# Poisson's ratio and lattice parameter a for a set of crystals of space group P3m1 that contain nitrogen

This table summarizes calculated values of Poisson's ratio and lattice parameter a for 6 crystals of space group P3m1 that contain nitrogen. Each value comes from r2SCAN, as implemented in VASP.

| crystal | Poisson's ratio | a (Å) |
|---|---|---|
| InAlN2 | 0.29 | 3.31 |
| GaInN2 | 0.30 | 3.37 |
| Al3P2N | 0.28 | 3.61 |
| InBPN | 0.26 | 3.36 |
| In3P2N | 0.31 | 3.96 |
| AlIn3As3N | 0.31 | 4.04 |

On the whole, the lattice parameter a is larger where the Poisson's ratio is higher, although the trend is not strict. Not every pair follows this pattern. Although InAlN2 has a higher Poisson's ratio than Al3P2N, 0.29 versus 0.28, its lattice parameter a of 3.31 Å is smaller than that of Al3P2N, which is 3.61 Å. Of all entries, AlIn3As3N shows the largest lattice parameter a and InAlN2 the smallest.